Table of mean nearest-neighbour distances for crystals of three elements

Calculations with PBEsol in Quantum ESPRESSO gave the mean nearest-neighbour distances shown here for 9 crystals of three elements. Unlike the other quantities, the mean atomic mass requires no calculation beyond the formula.

| crystal | mean atomic mass (u) | mean nearest-neighbour distance (Å) |
|---|---|---|
| ScGa3N4 (Pm-3m) | 38.77 | 2.15 |
| YPt3B (R-3m) | 136.99 | 2.30 |
| Cu2BrCl (P-4m2) | 60.61 | 2.32 |
| B2AsN (Pm) | 27.64 | 1.68 |
| GaCuCl4 (Cmmm) | 45.84 | 2.37 |
| CoIrSi4 (R-3m) | 60.58 | 2.33 |
| LiGe2N3 (Cmc2_1) | 32.37 | 1.87 |
| CrMoO6 (P4/mmm) | 30.49 | 1.83 |
| Bi2SO2 (P-3m1) | 96.40 | 2.46 |

Crystals with a higher mean atomic mass tend to have a larger mean nearest-neighbour distance. The tendency does not hold in every case. Compare YPt3B and GaCuCl4: the former has the higher mean atomic mass (136.99 u against 45.84 u), but its mean nearest-neighbour distance is smaller (2.30 Å against 2.37 Å). Of all entries, Bi2SO2 has the largest mean nearest-neighbour distance, 2.46 Å, and B2AsN the smallest mean nearest-neighbour distance, 1.68 Å.